The table lists the formation energy, density and volume per atom of 8 crystals of space group P3m1, calculated with rVV10 in the unnamed code. Mean atomic masses come straight from the formula, not from the calculations.

| crystal | formation energy (eV/atom) | density (g/cm³) | mean atomic mass (u) | volume per atom (Å³) |
|---|---|---|---|---|
| Ga2IN | -0.07 | 5.162 | 70.1 | 22.546 |
| MgGe2SnO5 | -1.51 | 4.508 | 40.9 | 15.073 |
| GaB5PN5 | -0.39 | 3.016 | 18.7 | 10.314 |
| MgSiGe2O5 | -1.65 | 3.804 | 30.8 | 13.466 |
| Hf2TeS3 | -1.25 | 6.574 | 96.8 | 24.451 |
| TiSnTe4 | -0.32 | 6.007 | 112.8 | 31.191 |
| Ga2PI | -0.27 | 4.010 | 74.3 | 30.781 |
| Al2NCl | -0.81 | 2.295 | 25.9 | 18.708 |

A higher density mostly goes with a higher mean atomic mass in this table. The tendency does not hold for Ga2IN and Ga2PI: Ga2IN has the higher density, 5.162 g/cm³ against 4.010 g/cm³, but a lower mean atomic mass, 70.1 u against 74.3 u.

The volume per atom of Ga2PI is 30.781 Å³, compared with 22.546 Å³ for Ga2IN. That is why Ga2PI ends up less dense even with its heavier atoms, because density is mean atomic mass divided by volume per atom. At the top of the range of density is Hf2TeS3 with 6.574 g/cm³. At the bottom is Al2NCl with 2.295 g/cm³. Averaged over the 3 crystals that contain nitrogen, the density is 3.491 g/cm³, compared with 4.981 g/cm³ for the rest.